Table of lattice parameter b and volume per atom: crystals of space group I2_12_12_1

For 13 crystals of space group I2_12_12_1, unnamed-code calculations at the PBE level give the lattice parameter b and volume per atom shown below.

```
crystal	b (Å)	volume per atom (Å³)
GaCuSeS	5.532	20.8
AlGaSbAs	5.986	26.7
In2SbAs	6.423	32.9
LiGaAsCl	5.992	23.6
ZnSnSbP	6.041	27.7
Si3Ge4Sn	5.755	23.7
CdSnAsP	6.121	27.7
GaCuAsCl	5.955	23.2
Al4AsP3	5.562	21.5
GaAuAsCl	6.625	27.9
ZnGeAsP	5.640	21.9
GaInAsP	5.857	24.9
CoNi5CuPt	5.110	11.7
```

The volume per atom is mostly larger where the lattice parameter b is larger. Against this tendency, the lattice parameter b of LiGaAsCl exceeds that of GaInAsP (5.992 Å against 5.857 Å), while its volume per atom is smaller: 23.6 Å³ against 24.9 Å³.

GaCuAsCl likewise runs against the trend. Its lattice parameter b of 5.955 Å is larger than the 5.755 Å of Si3Ge4Sn, while its volume per atom of 23.2 Å³ is smaller than the 23.7 Å³ of Si3Ge4Sn. The largest volume per atom belongs to In2SbAs (32.9 Å³), the smallest to CoNi5CuPt (11.7 Å³).

Some of these crystals exist only on paper, and calculations like these do not show which can be made.